**Crystals of space group P3m1: volume per atom, density and formation energy**

For 14 crystals of space group P3m1, the volume per atom, density and formation energy were calculated with SevenNet-l3i5+D3(BJ) in SevenNet and are given below.

```
crystal   volume per atom (Å³)  density (g/cm³)  formation energy (eV/atom)
Si5SnC6                   11.2             4.10                      −0.049
Si5GeC6                   10.6             3.73                      −0.193
CuAgBr2                   25.5             5.38                      −0.343
Zn3CdTe4                  29.9             5.69                      −0.371
Sn3SeS5                   23.2             4.74                      −0.506
TiSnSe4                   23.6             5.66                      −0.714
Sc2InN3                   14.8             4.62                      −1.147
Zn3In2O6                  13.1             6.03                      −1.469
Ca2I3Br                   37.4             4.01                      −2.021
Si3CO8                    15.2             2.04                      −2.186
Si3SnO8                   19.6             2.33                      −2.324
TiSi3O8                   18.9             1.91                      −2.790
HfSi3O8                   19.9             2.72                      −2.850
LaYO3                     15.0             6.12                      −3.532
```

Density and formation energy show no consistent trend with respect to each other here. In the table, TiSi3O8 has the lowest density, 1.91 g/cm³, and LaYO3 the highest, 6.12 g/cm³.

The mean density is 2.81 g/cm³ for the 6 crystals that contain silicon and 5.28 g/cm³ for all others. With almost equal densities, 6.03 g/cm³ and 6.12 g/cm³, Zn3In2O6 and LaYO3 still differ clearly in formation energy: −1.469 eV/atom against −3.532 eV/atom.